## Computed substitution energy and change in volume per atom across point defects in crystals that contain oxygen

Below are the calculated substitution energy and change in volume per atom of 19 point defects in crystals that contain oxygen. All values were obtained with SevenNet-0+D3(BJ) in SevenNet.

| crystal | crystal structure | defect | substitution energy (eV) | change in volume (%) |
|---|---|---|---|---|
| Mg2Zn3O5 | C2/m | N-doped, cell of 30 atoms | 4.10 | 0.129 |
| InCuO2 | R-3m | F-doped, cell of 28 atoms | −0.36 | 1.032 |
| AlBiO3 | R3c | Ti-doped, cell of 40 atoms | −0.12 | 2.394 |
| MgO | rock salt | Sn-doped, cell of 32 atoms | 6.28 | 6.361 |
| Y2AlGaO6 | R3 | In-doped, cell of 40 atoms | 4.65 | −0.718 |
| Al2SiO5 | Pnma | N-doped, cell of 32 atoms | 5.29 | 1.010 |
| Mg2ZnO3 | Immm | Cl-doped, cell of 30 atoms | 4.44 | 5.197 |
| TiO2 | P4_2/mnm | Lu-doped, cell of 24 atoms | 0.35 | 4.977 |
| ZrZnO3 | R3c | Al-doped, cell of 40 atoms | −3.13 | −0.716 |
| Y2O3 | P-3m1 | N-doped, +1% biaxial strain in the (0001) plane, cell of 30 atoms | 4.62 | 0.459 |
| SbOF | Pnma | S-doped, cell of 24 atoms | 3.49 | 3.722 |
| BaGeP2O8 | C2/m | F-doped, cell of 36 atoms | 0.74 | 0.333 |
| ZnCdSiO4 | I2_12_12_1 | N-doped, cell of 28 atoms | 4.64 | 0.079 |
| Gd2O3 | Ia-3 | Cl-doped, cell of 40 atoms | 2.80 | 2.479 |
| La2O3 | P-3m1 | Sc-doped, cell of 45 atoms | 0.33 | −0.866 |
| Sc2TaNbO8 | P2 | Cd-doped, cell of 24 atoms | 7.81 | 3.324 |
| PbO2 | Pbcn | F-doped, cell of 24 atoms | −1.94 | 1.514 |
| NaYC2O6 | C2 | B-doped, cell of 30 atoms | −0.96 | 0.925 |
| Cu2GeO4 | I4_1/amd | S-doped, cell of 28 atoms | 1.89 | 3.822 |

The change in volume per atom and the substitution energy show no clear relation in this table.

Neutral defects are assumed throughout. The reference for exchanged atoms is the pure elements.